### Table of maximum shift of a host atom and defect formation energy for point defects in crystals that contain hafnium

This table holds 14 point defects in crystals that contain hafnium. Each row gives the maximum shift of a host atom and defect formation energy, calculated with r2SCAN in VASP 6.6.1.

| crystal | crystal structure | defect | max. shift of a host atom (Å) | defect formation energy (eV) |
|---|---|---|---|---|
| HfNbAlC | P-3m1 | C vacancy (next to 6 Nb), cell of 31 atoms | 0.020 | 3.302 |
| Hf4CN3 | R-3m | N vacancy (site 1 of 2), cell of 31 atoms | 0.038 | 3.687 |
| HfH2 | I4/mmm | H vacancy, cell of 23 atoms | 0.040 | 0.638 |
| Hf2NbCN2 | P3m1 | C vacancy, cell of 23 atoms | 0.070 | 1.905 |
| HfMoN2 | P-6 | Mo vacancy (3-fold site), cell of 35 atoms | 0.074 | 3.888 |
| HfIr3 | Cu3Au type | Hf vacancy, cell of 31 atoms | 0.079 | 6.650 |
| HfPtSi | Pnma | Pt vacancy, cell of 23 atoms | 0.122 | 3.063 |
| Hf2Sn2SeS7 | Cm | Se-on-S antisite (site 1 of 5), cell of 24 atoms | 0.139 | 0.355 |
| SrHfCu10 | P6/mmm | Cu vacancy (site 2 of 3), cell of 35 atoms | 0.254 | 1.042 |
| Hf2TiC3 | P-3m1 | C interstitial, cell of 25 atoms | 0.393 | 3.233 |
| HfC | rock salt | Hf interstitial, cell of 33 atoms | 0.457 | 10.492 |
| BaHfS3 | I4/mcm | Hf vacancy, cell of 29 atoms | 0.469 | 9.594 |
| HfSi4C5 | I-4 | C interstitial, cell of 41 atoms | 0.768 | 4.518 |
| HfWC | P3m1 | O interstitial, cell of 28 atoms | 2.119 | -2.607 |

Compare the maximum shift of a host atom with the defect formation energy. No clear trend links them in this set. The O interstitial in HfWC shows the lowest defect formation energy, -2.607 eV. The Hf interstitial in HfC shows the highest, 10.492 eV.

We treat the defects as neutral. The energies refer to atoms exchanged with the pure elements.